### Lattice parameter b, band gap and lattice parameter c for a set of crystals of space group P2_1/c that contain nitrogen

For 7 crystals of space group P2_1/c that contain nitrogen, the table gives the lattice parameter b, band gap and lattice parameter c. These are calculated values, obtained with PBE in SIESTA 5.4.2.

```json
[
  {"crystal": "TiMoN", "b (Å)": 6.03, "band gap (eV)": 0.00, "c (Å)": 5.096},
  {"crystal": "TaNO", "b (Å)": 5.06, "band gap (eV)": 1.88, "c (Å)": 5.230},
  {"crystal": "ZnGeN2", "b (Å)": 6.47, "band gap (eV)": 1.48, "c (Å)": 5.564},
  {"crystal": "LiScN2F2", "b (Å)": 5.11, "band gap (eV)": 0.00, "c (Å)": 5.603},
  {"crystal": "MgGeN2", "b (Å)": 6.60, "band gap (eV)": 2.13, "c (Å)": 5.616},
  {"crystal": "LiScN2Cl2", "b (Å)": 6.54, "band gap (eV)": 0.00, "c (Å)": 7.216},
  {"crystal": "LiScBr2N2", "b (Å)": 7.25, "band gap (eV)": 0.00, "c (Å)": 7.612}
]
```

Of all entries, LiScBr2N2 has the largest lattice parameter c (7.612 Å) and TiMoN has the smallest lattice parameter c (5.096 Å). By and large, the lattice parameter b and the lattice parameter c rise together here: where the lattice parameter b is larger, the lattice parameter c is usually larger too.

TiMoN runs against this trend. Its lattice parameter b is larger than that of TaNO (6.03 Å against 5.06 Å), yet its lattice parameter c is smaller (5.096 Å against 5.230 Å). MgGeN2 and LiScN2Cl2 are almost equal in lattice parameter b, at 6.60 Å and 6.54 Å. In lattice parameter c they are clearly apart, at 5.616 Å and 7.216 Å.